# Table of elastic constant C12 and mean nearest-neighbour distance for a set of crystals that contain caesium

This report covers 19 crystals that contain caesium. Their elastic constant C12 and mean nearest-neighbour distance were obtained from r2SCAN calculations carried out in VASP and are given in the following table. It should be stated that the mean atomic mass follows from the formula alone and is not a calculated quantity.

```
crystal                     C12 (GPa)  mean nearest-neighbour distance (Å)  mean atomic mass (u)
CsH (rock salt)                   2.4                                 3.19                 66.96
CsI (rock salt)                   2.4                                 3.90                129.91
Cs3Sr (Cu3Au type)                2.7                                 5.18                121.59
CsPbI3 (cubic perovskite)         4.9                                 3.44                144.16
CsSnI3 (cubic perovskite)         5.3                                 3.38                126.46
CsGeI2Br (P4/mmm)                 6.0                                 3.11                107.85
CsI (CsCl type)                   6.2                                 4.00                129.91
CsGeI2F (P4/mmm)                  6.8                                 2.87                 95.67
Cs2PtI6 (Fm-3m)                   7.8                                 3.01                135.81
Cs2SnI6 (Fm-3m)                   7.9                                 3.17                127.33
CsGeBr3 (cubic perovskite)       11.5                                 2.99                 89.05
CsF (rock salt)                  13.2                                 3.01                 75.95
CsCdI3 (cubic perovskite)        13.9                                 3.24                125.20
Cs2InAgBr6 (Fm-3m)               18.7                                 2.96                 96.79
CsGaCl3 (cubic perovskite)       25.6                                 2.79                 61.80
CsCaF3 (cubic perovskite)        26.4                                 2.45                 46.00
CsHgSb (P6_3/mmc)                27.1                                 3.25                151.75
CsMnF3 (cubic perovskite)        50.1                                 2.34                 48.97
CsSbO3 (cubic perovskite)        70.4                                 2.24                 60.53
```

Where the mean nearest-neighbour distance is larger, the elastic constant C12 is usually lower. CsHgSb and CsGeI2F form an exception: the larger mean nearest-neighbour distance belongs to CsHgSb (3.25 Å, compared with 2.87 Å), whereas its elastic constant C12 (27.1 GPa) is higher than that of CsGeI2F (6.8 GPa). A further exception is found for CsI (CsCl type) and CsH. The mean nearest-neighbour distance of CsI (CsCl type) is larger (4.00 Å against 3.19 Å), yet its elastic constant C12 is higher than that of CsH (6.2 GPa against 2.4 GPa). The 9 crystals that contain iodine have a mean elastic constant C12 of 6.8 GPa, compared with 24.8 GPa for the others.